Change in volume per atom and distance to the site's neighbours of point defects in crystals that contain molybdenum

The following table contains change in volume per atom and distance to the site's neighbours for 11 point defects in crystals that contain molybdenum. The values were calculated with UPET at the PET-OMat-S level.

```json
[
  {"crystal": "MoSiC2", "crystal structure": "P6_3mc", "defect": "25% Ta", "change in volume (%)": 1.8, "mean distance to neighbours (Å)": 2.079},
  {"crystal": "Ru5Mo3", "crystal structure": "Pmm2", "defect": "Pb-doped, +3% biaxial strain in the (001) plane, cell of 32 atoms", "change in volume (%)": 0.6, "mean distance to neighbours (Å)": 2.884},
  {"crystal": "CrMo3N4", "crystal structure": "P-6m2", "defect": "W-doped, cell of 32 atoms", "change in volume (%)": 0.1, "mean distance to neighbours (Å)": 2.184},
  {"crystal": "Co3Mo", "crystal structure": "P6_3/mmc", "defect": "16.7% W", "change in volume (%)": 0.1, "mean distance to neighbours (Å)": 2.545},
  {"crystal": "MoSi4C5", "crystal structure": "P3m1", "defect": "N-doped, cell of 40 atoms", "change in volume (%)": -0.4, "mean distance to neighbours (Å)": 2.006},
  {"crystal": "W3MoO12", "crystal structure": "Cm", "defect": "4.17% N", "change in volume (%)": -0.4, "mean distance to neighbours (Å)": 1.806},
  {"crystal": "NiMoSi", "crystal structure": "half-Heusler", "defect": "25% Co", "change in volume (%)": -0.6, "mean distance to neighbours (Å)": 2.400},
  {"crystal": "Mo", "crystal structure": "bcc", "defect": "3.12% Fe", "change in volume (%)": -0.7, "mean distance to neighbours (Å)": 2.722},
  {"crystal": "NbRu2Mo", "crystal structure": "P4/mmm", "defect": "Mn-doped, cell of 32 atoms", "change in volume (%)": -1.5, "mean distance to neighbours (Å)": 2.716},
  {"crystal": "BaMoO4", "crystal structure": "I4_1/a", "defect": "Na-doped, cell of 24 atoms", "change in volume (%)": -2.9, "mean distance to neighbours (Å)": 2.769},
  {"crystal": "Ba3MoO6", "crystal structure": "C2/m", "defect": "Lu-doped, cell of 40 atoms", "change in volume (%)": -3.0, "mean distance to neighbours (Å)": 2.265}
]
```

The values in the table give no indication of a clear link between the change in volume per atom and the distance to the site's neighbours. The largest change in volume per atom in the table is found for MoSiC2 with 25% Ta (1.8 %), the smallest for Lu-doped Ba3MoO6 (-3.0 %). For the 3 crystals that contain oxygen, the change in volume per atom averages -2.1 %, whereas the remaining crystals average -0.1 %.